This table holds calculated maximum atomic orbital moment and maximum atomic spin moment for 9 crystals of four elements. I ran the calculations in VASP at the PBEsol+SOC level. The crystal structures come from an earlier relaxation with HSE06. Unlike the other columns, the mean atomic mass comes from the formula, not from the calculations.

| crystal | max. orbital moment of an atom (μB) | max. spin moment of an atom (μB) | mean atomic mass (u) |
|---|---|---|---|
| Al4CoAs4Se (R3m) | 0.20 | 2.153 | 54.55 |
| Ba2LuRuO6 (Fm-3m) | 0.04 | 1.824 | 64.67 |
| Ba2LaRuO6 (R-3) | 0.03 | 1.927 | 61.06 |
| Ba2LaRuO6 (P-1) | 0.03 | 1.927 | 61.06 |
| Ba2RuBiO6 (Fm-3m) | 0.03 | 1.934 | 68.07 |
| Ba2GaFe3O8 (P3) | 0.02 | 3.911 | 45.71 |
| Ba2Al3FeO8 (P3) | 0.01 | 3.836 | 38.53 |
| MgMnW2O8 (P2) | 0.01 | 4.375 | 47.91 |
| MnCu2SiS4 (Pmn2_1) | 0.00 | 4.205 | 42.29 |

I find that a larger maximum atomic orbital moment usually goes with a smaller maximum atomic spin moment here. One deviation concerns Al4CoAs4Se and Ba2LaRuO6 (R-3): with 0.20 μB against 0.03 μB, Al4CoAs4Se has the larger maximum atomic orbital moment, yet its maximum atomic spin moment, 2.153 μB, is larger than the 1.927 μB of Ba2LaRuO6 (R-3). I split the table into the 4 crystals that contain ruthenium and the others. The mean maximum atomic spin moment is 1.903 μB for the first group and 3.696 μB for the second.